Calculated density of states near the Fermi level, density and volume per atom of crystals of space group Cmcm

I calculated the density of states near the Fermi level, density and volume per atom of 13 crystals of space group Cmcm with PBE in VASP and list the results in the table below. The mean atomic mass is taken from the formula of each crystal and does not come from the computations.

| crystal | DOS within 0.2 eV of the Fermi level (states/eV per atom) | density (g/cm³) | volume per atom (Å³) | mean atomic mass (u) |
|---|---|---|---|---|
| LiCuSi2 | 0.2 | 3.43 | 15.32 | 31.7 |
| TiSi2 | 0.3 | 4.01 | 14.34 | 34.7 |
| Li2InN | 0.2 | 4.35 | 13.63 | 35.7 |
| CaFeSO | 0.6 | 3.69 | 16.20 | 36.0 |
| AgPdSi2 | 0.4 | 6.78 | 16.56 | 67.6 |
| BaNiSeO | 0.7 | 5.89 | 20.52 | 72.7 |
| AlSb | 0.4 | 5.13 | 24.05 | 74.4 |
| CoPbSO | 0.5 | 7.29 | 17.89 | 78.5 |
| LaSi | 0.8 | 5.42 | 25.57 | 83.5 |
| Ag | 0.2 | 9.56 | 18.75 | 107.9 |
| GdNi | 0.8 | 8.68 | 20.65 | 108.0 |
| LaRe2SiC | 0.5 | 11.04 | 16.58 | 110.3 |
| HfNi | 0.7 | 12.10 | 16.27 | 118.6 |

In terms of density, HfNi (12.10 g/cm³) and LiCuSi2 (3.43 g/cm³) mark the two ends of the set. In general, the density is higher where the mean atomic mass is higher, although the trend is not strict. Compare AlSb and AgPdSi2. The mean atomic mass of AlSb is higher (74.4 u against 67.6 u), but its density is lower (5.13 g/cm³ against 6.78 g/cm³), contrary to the tendency. For AlSb, the volume per atom is 24.05 Å³, compared with 16.56 Å³ for AgPdSi2. As density is mean atomic mass over volume per atom, this larger volume explains why AlSb is the less dense crystal even though its atoms are heavier. I find a mean density of 8.89 g/cm³ for the 3 crystals that contain nickel, and of 6.07 g/cm³ for all others.